Net spin moment per atom and electron affinity of films that contain fluorine

The net spin moment per atom and electron affinity were calculated for 6 films that contain fluorine. The method is PBEsol. The program is VASP 6.6.1.

| crystal | crystal structure | film | net moment per atom (μB) | electron affinity (eV) |
|---|---|---|---|---|
| Cs2NaFeF6(110) | Fm-3m | 9.2 Å | 0.500 | 4.980 |
| K2MnF4(001) | I4/mmm | 19.7 Å | 0.714 | 1.030 |
| EuF2(111) | fluorite | 6.6 Å | 2.331 | 1.814 |
| AmRbO2F2(11-20) | R-3m | 4.2 Å | 0.667 | 3.303 |
| MnF2(001) | rutile | 9.9 Å | 1.667 | 2.964 |
| BaNiF4(010) | Cmc2_1 | 14.4 Å | 0.333 | 5.159 |

The net spin moment per atom and the electron affinity tend to move in opposite directions. A larger net spin moment per atom mostly goes with a smaller electron affinity. EuF2(111) is an exception. Its net spin moment per atom is larger than that of K2MnF4(001) (2.331 μB against 0.714 μB). But its electron affinity is larger: 1.814 eV against 1.030 eV. The largest value of the electron affinity is 5.159 eV, for BaNiF4(010). The smallest is 1.030 eV, for K2MnF4(001).